Mean nearest-neighbour distance, electron affinity, surface energy and band gap of films that contain lead, calculated values

For 11 films that contain lead, we calculated the mean nearest-neighbour distance, electron affinity, surface energy and band gap with r2SCAN, using VASP. The results are given below.

\begin{tabular}{lrrrrrr}
\hline
crystal & crystal structure & film & mean nearest-neighbour distance (Å) & electron affinity (eV) & surface energy (J/m²) & band gap (eV) \\
\hline
LiGaPb2O6(10-10) & P-31m & 4.7 Å & 1.9761 & 5.6 & 1.457 & 0.49 \\
Ca2PbO4(010) & Pbam & 9.7 Å & 2.2056 & 3.3 & 1.215 & 2.06 \\
AgPbAsS3(001) & P2\_1/c & 3.6 Å & 2.3938 & 3.5 & 0.215 & 1.73 \\
PbClF(11-20) & P6\_3/mmc & 6.4 Å & 2.5243 & 2.7 & 0.406 & 3.77 \\
Sn2Pb3S5(010) & C2/m & 5.8 Å & 2.6026 & 2.7 & 0.072 & 1.85 \\
MgPbTeSe(11-20) & R3m & 6.4 Å & 2.7333 & 3.8 & 0.496 & 1.00 \\
Pb2SeS(100) & P4/nmm & 4.2 Å & 2.7720 & 3.1 & 0.212 & 1.90 \\
Pb4TeSeS2(100) & C2/m & 14.0 Å & 2.8232 & 4.1 & 0.391 & 1.46 \\
SnPbTeSe(11-20) & R3m & 8.8 Å & 2.8528 & 3.6 & 0.223 & 1.08 \\
Pb3TeSe2(110) & P2/m & 11.4 Å & 2.9340 & 4.1 & 0.370 & 0.75 \\
PbTe(110) & rock salt & 9.1 Å & 3.0601 & 3.7 & 0.270 & 1.20 \\
\hline
\end{tabular}

A larger band gap is, in most cases, accompanied by a smaller electron affinity. The trend does not hold for Ca2PbO4(010) and Sn2Pb3S5(010). Although the band gap of Ca2PbO4(010) is larger (2.06 eV compared with 1.85 eV), its electron affinity is larger, at 3.3 eV against 2.7 eV.

Pb4TeSeS2(100) and SnPbTeSe(11-20) likewise do not follow the tendency. The band gap is larger for Pb4TeSeS2(100) (1.46 eV) than for SnPbTeSe(11-20) (1.08 eV), whereas the electron affinity is larger for Pb4TeSeS2(100) (4.1 eV) than for SnPbTeSe(11-20) (3.6 eV). The band gap is largest for PbClF(11-20) (3.77 eV) and smallest for LiGaPb2O6(10-10) (0.49 eV).